Here we have 12 crystals of space group R3 that contain sulfur, and for each one the table lists the lattice parameter c and mean nearest-neighbour distance, all calculated with Stillinger-Weber in LAMMPS.

```
crystal     c (Å)  mean nearest-neighbour distance (Å)
Hg6Se5S     20.94                                 2.59
Cd6Se5S     20.83                                 2.58
Cd6TeSeS4   20.72                                 2.56
Cd3Se2S     20.71                                 2.57
ZnCd5Se4S2  20.48                                 2.50
ZnCd5S6     19.98                                 2.45
Zn5CdSe4S2  19.61                                 2.42
Zn3TeS2     19.61                                 2.41
Zn3Se2S     19.40                                 2.40
Zn6TeSeS4   19.38                                 2.39
Zn3SeS2     19.17                                 2.37
Zn2CdS3     19.15                                 2.38
```

Most of the time, the crystal with the larger lattice parameter c is also the one with the larger mean nearest-neighbour distance. Take Cd6TeSeS4 and Cd3Se2S, though. The lattice parameter c of Cd6TeSeS4 is larger, 20.72 Å to 20.71 Å, but its mean nearest-neighbour distance, at 2.56 Å, is smaller than the 2.57 Å of Cd3Se2S. Nothing in the table has a mean nearest-neighbour distance above that of Hg6Se5S, 2.59 Å, or below that of Zn3SeS2, 2.37 Å.

So keep in mind that some of these crystals exist only on paper. Calculations of this kind cannot say whether all of them can be made.